### Elastic constant C44, elastic constant C11 and elastic constant C12 computed for crystals that contain palladium

For 18 crystals that contain palladium, the table reports elastic constant C44, elastic constant C11 and elastic constant C12 as obtained from calculations with MACE-MPA-0. These calculations were carried out in MACE. Mean atomic masses are fixed by the composition. They do not depend on the calculations.

```
crystal             C44 (GPa)  C11 (GPa)  mean atomic mass (u)  C12 (GPa)
Ag2PdSn (F-43m)         40.49         89                 110.2       87.0
TiPdSi (P-62m)         105.35        223                  60.8       87.9
Pd5Pt3Si4 (P3m1)        74.03        247                 102.5      144.6
Ni5Pd3 (I4/mmm)        117.24        305                  76.6       97.0
V6PdSi (Pm-3)           68.26        274                  55.0      119.5
Li2Pd3Se8S (R-3m)        6.29         67                  71.2       36.8
NiPd2PtGe2 (P-4m2)      28.13        185                 102.0      158.0
CoNiPd (P3m1)           82.42        320                  74.7      139.2
AgPd2Sn (F-43m)         57.20         98                 109.9      122.4
FePd (WC type)          48.23        254                  81.1      140.2
AlPd2Si2 (P-3m1)        20.99        151                  59.2      122.1
BaCoPdAs2 (I-4m2)       27.50        102                  90.5       25.6
CoPdSi4 (I4_1/amd)      26.87        170                  46.3      163.3
NiPd2MoGe2 (P-4m2)      20.41        163                  85.5      142.8
MnPdSi (P-62m)          86.01        217                  63.1       88.2
Fe2Co2Pd (R3m)          44.47        300                  67.2      133.9
In2AgAuPd2 (P3m1)       15.27        155                 124.6       97.5
Ag2Pd7Sn3 (P3m1)        14.17        172                 109.7      110.6
```

Crystals with a higher elastic constant C11 tend to have a higher elastic constant C44. One exception concerns Ag2Pd7Sn3 and Ag2PdSn. Of the two, Ag2Pd7Sn3 has the higher elastic constant C11, at 172 GPa compared with 89 GPa. Its elastic constant C44 of 14.17 GPa is nevertheless lower than the 40.49 GPa found for Ag2PdSn. A similar elastic constant C11 does not imply a similar elastic constant C44. Ni5Pd3 and Fe2Co2Pd have elastic constants C11 of 305 GPa and 300 GPa but elastic constants C44 of 117.24 GPa and 44.47 GPa.